For 8 crystals of space group C2, the table gives effective electron mass and band gap as calculated with r2SCAN in VASP 6.6.1. All structures come from an earlier relaxation with PBEsol, a different method. Unlike the other columns, the mean atomic mass comes from the formula, not from the calculations.

```json
[
  {"crystal": "ZnIn2Te2Se2", "electron mass (mₑ)": 0.1, "mean atomic mass (u)": 101.2, "band gap (eV)": 1.082},
  {"crystal": "SiSnSe4", "electron mass (mₑ)": 0.5, "mean atomic mass (u)": 77.1, "band gap (eV)": 1.310},
  {"crystal": "LiAl4Cu3O8", "electron mass (mₑ)": 0.6, "mean atomic mass (u)": 27.1, "band gap (eV)": 1.553},
  {"crystal": "TaNbAl2S8", "electron mass (mₑ)": 0.8, "mean atomic mass (u)": 48.7, "band gap (eV)": 1.852},
  {"crystal": "KLiNb2O6", "electron mass (mₑ)": 2.7, "mean atomic mass (u)": 32.8, "band gap (eV)": 4.060},
  {"crystal": "YInSi2O7", "electron mass (mₑ)": 0.5, "mean atomic mass (u)": 33.8, "band gap (eV)": 4.347},
  {"crystal": "Zr2SiGeO8", "electron mass (mₑ)": 0.7, "mean atomic mass (u)": 34.3, "band gap (eV)": 5.282},
  {"crystal": "Si2CO6", "electron mass (mₑ)": 0.5, "mean atomic mass (u)": 18.2, "band gap (eV)": 7.064}
]
```

Of the crystals in the table, Si2CO6 has the largest band gap, 7.064 eV, and ZnIn2Te2Se2 the smallest band gap, 1.082 eV. As a rule, a higher mean atomic mass goes with a smaller band gap in this table. Zr2SiGeO8 runs against this: its mean atomic mass is higher than that of LiAl4Cu3O8 (34.3 u against 27.1 u), yet its band gap, 5.282 eV, is larger than the 1.553 eV of LiAl4Cu3O8. For the 5 crystals that contain oxygen, the mean band gap comes to 4.461 eV. The other crystals give a mean of 1.415 eV.